Below are 16 crystals of two elements with their degree of spin polarisation near the Fermi level and density of states near the Fermi level. The values come from PBEsol calculations in VASP 6.6.1.

```
crystal    structure  degree of spin polarisation (%)  DOS within 0.2 eV of the Fermi level (states/eV per atom)
Co2Si          P-62m                             46.0                                                      0.897
MnFe5          P-3m1                             45.3                                                      1.067
Ag2Mo           Immm                             24.4                                                      1.005
Co7Ni2         P-31m                             70.6                                                      1.022
Dy2O3          P-3m1                            100.0                                                      2.285
Fe4N            R-3m                              0.3                                                      1.050
NiCu       CsCl type                             38.1                                                      1.669
Co5Ni4        I4/mmm                             70.2                                                      1.021
Mn3Si          Pm-3n                             36.6                                                      1.397
Co3Pd2        I4/mmm                             67.9                                                      0.983
Fe2Ir7         P-31m                              5.7                                                      1.062
CoPd            Pmmn                             75.7                                                      1.110
CeB6           Pm-3m                             56.1                                                      0.811
GdGa       CsCl type                             41.3                                                      0.568
NiO      zinc blende                             40.1                                                      0.941
Ni3Pt         P4/mmm                             66.8                                                      1.646
```

Dy2O3 has the highest degree of spin polarisation near the Fermi level in the table (100.0 %) and Fe4N the lowest (0.3 %). No consistent trend connects the degree of spin polarisation near the Fermi level with the density of states near the Fermi level in the table. The mean degree of spin polarisation near the Fermi level is 17.1 % over the 3 crystals that contain iron and 56.4 % over the remainder.